## Volume per atom and Fermi velocity computed for crystals of space group R-3m

The table lists volume per atom and Fermi velocity for 6 crystals of space group R-3m, calculated with vdW-DF in SIESTA 5.4.2.

| crystal | volume per atom (Å³) | mean Fermi velocity (×10⁵ m/s) |
|---|---|---|
| CaSi2 | 23.295 | 3.9 |
| IrRu | 14.607 | 6.5 |
| AgAu | 18.791 | 13.6 |
| Li | 20.077 | 7.7 |
| CoPdO2 | 11.076 | 3.6 |
| AlCu | 14.577 | 9.9 |

Sorting the entries by volume per atom does not produce any recognizable order in Fermi velocity.